Listed here are 14 crystals of space group I4mm that contain oxygen together with their lattice parameter a, band gap and formation energy. The calculations used vdW-DF-cx as implemented in SIESTA 5.4.2.

| crystal | a (Å) | band gap (eV) | formation energy (eV/atom) |
|---|---|---|---|
| LaY3I4O4 | 5.6175 | 3.324 | -3.098 |
| La3YI4O4 | 5.7855 | 3.276 | -3.097 |
| ZrSnPb2O6 | 5.8518 | 2.353 | -2.189 |
| ZrTiPb2O6 | 5.6940 | 2.297 | -2.715 |
| ZrHfPb2O6 | 5.8364 | 2.247 | -2.802 |
| WSiO5 | 4.9564 | 1.548 | -2.254 |
| HfWO5 | 5.3069 | 1.448 | -2.699 |
| InBiSO2 | 3.7685 | 0.241 | -1.055 |
| KLaIrO4 | 3.9093 | 0.000 | -2.083 |
| WMoO5 | 5.2600 | 0.000 | -1.983 |
| NbWO5 | 5.2752 | 0.000 | -2.344 |
| ZrNbPb2O6 | 5.8072 | 0.000 | -2.514 |
| InBiSeO2 | 3.8178 | 0.000 | -1.048 |
| KLuIrO4 | 3.8630 | 0.000 | -1.940 |

Crystals with a larger band gap mostly have a lower formation energy. ZrSnPb2O6 and HfWO5 go against this: ZrSnPb2O6 has the larger band gap of the two (2.353 eV against 1.448 eV), yet its formation energy is higher, -2.189 eV/atom against -2.699 eV/atom. Likewise, InBiSO2 has a larger band gap than NbWO5, 0.241 eV compared with 0.000 eV, while its formation energy is higher, with -1.055 eV/atom for InBiSO2 and -2.344 eV/atom for NbWO5. For the 3 entries that contain lanthanum, the mean band gap comes to 2.200 eV, while the rest come to 0.921 eV. Such calculations leave open whether all of these crystals can be made, since some exist only on paper.